Each row of the table is one of 6 crystals that contain sulfur. The columns give linear thermal expansion coefficient at 300 K, Debye temperature and minimum direct gap, calculated with PBEsol and the program VASP.

```
crystal            linear thermal expansion at 300 K (×10⁻⁶/K)  elastic Debye temperature (K)  minimum direct gap (eV)
AlInS2 (C2/c)                                            11.54                            207                     0.80
CaMoS4 (I4_1/a)                                          13.36                            234                     0.46
Zn3CdS4 (P-43m)                                           6.05                            306                     1.72
Zn4Te3S (P-43m)                                           8.20                            245                     1.02
Cd2TeS (P-4m2)                                            4.90                            180                     0.43
NaNbS2 (P6_3/mmc)                                        11.20                            447                     1.41
```

For Zn3CdS4 the minimum direct gap is 1.72 eV, the largest value in the table. For Cd2TeS it is 0.43 eV, the smallest value. Compare any two crystals in the table. In most cases, the one with the higher Debye temperature also has the larger minimum direct gap. An example against the trend is CaMoS4 compared with AlInS2. With 234 K against 207 K, CaMoS4 has the higher Debye temperature. Its minimum direct gap, however, is smaller: 0.46 eV against 0.80 eV.